The Fermi velocity and volume per atom of crystals that contain silicon

Listed here are 9 crystals that contain silicon with their Fermi velocity and volume per atom, all calculated with PBEsol using GPAW.

| crystal | mean Fermi velocity (×10⁵ m/s) | volume per atom (Å³) |
|---|---|---|
| FeSi (P6_3/mmc) | 2.69 | 15.1 |
| ZrVSi2 (Pmmm) | 3.79 | 15.1 |
| ZnRu2Si (P4/mmm) | 3.89 | 12.8 |
| ScSi (Cmcm) | 4.31 | 17.6 |
| CoNiSiGe (Pmmm) | 4.60 | 11.5 |
| NbPtSi2 (Pmmm) | 4.94 | 14.4 |
| HfNiSi2 (P4/mmm) | 5.17 | 14.0 |
| Ir2SiGe (P4/mmm) | 5.93 | 13.9 |
| GaSi2 (CdI2 type) | 12.61 | 15.6 |

In this table the Fermi velocity and the volume per atom show no clear relation. Of the crystals listed, ScSi has the largest volume per atom (17.6 Å³) and CoNiSiGe the smallest volume per atom (11.5 Å³).